Minimum direct gap and effective electron mass of crystals of three elements

VASP 6.6.1 calculations at the LMBJ level were carried out for 9 crystals of three elements, and the resulting minimum direct gap and effective electron mass are tabulated below. The geometries used here had been relaxed with r2SCAN. Mean atomic masses are obtained from the formulas alone and were not calculated.

```
crystal,minimum direct gap (eV),electron mass (mₑ),mean atomic mass (u)
SrCa2O3 (Immm),4.96,0.80,36.0
AlGaTe2 (I4/mcm),0.60,0.53,88.0
TaNbN2 (Pc),0.98,0.49,75.5
CaZn3O4 (R-3m),3.70,0.38,37.5
B2CS (I-42d),2.39,0.38,16.4
Zn3CdO4 (R-3m),2.23,0.31,46.6
B2TeC (I-42d),1.01,0.28,40.3
NbRhSi (half-Heusler),0.83,0.18,74.6
In3As2P (I-4m2),0.83,0.06,87.5
```

The largest minimum direct gap in the table is found for SrCa2O3 (4.96 eV), the smallest for AlGaTe2 (0.60 eV). Where the minimum direct gap is larger, the mean atomic mass is, as a rule, lower. This tendency is not followed by SrCa2O3 and B2CS. Although SrCa2O3 has the larger minimum direct gap (4.96 eV against 2.39 eV), its mean atomic mass is higher (36.0 u against 16.4 u).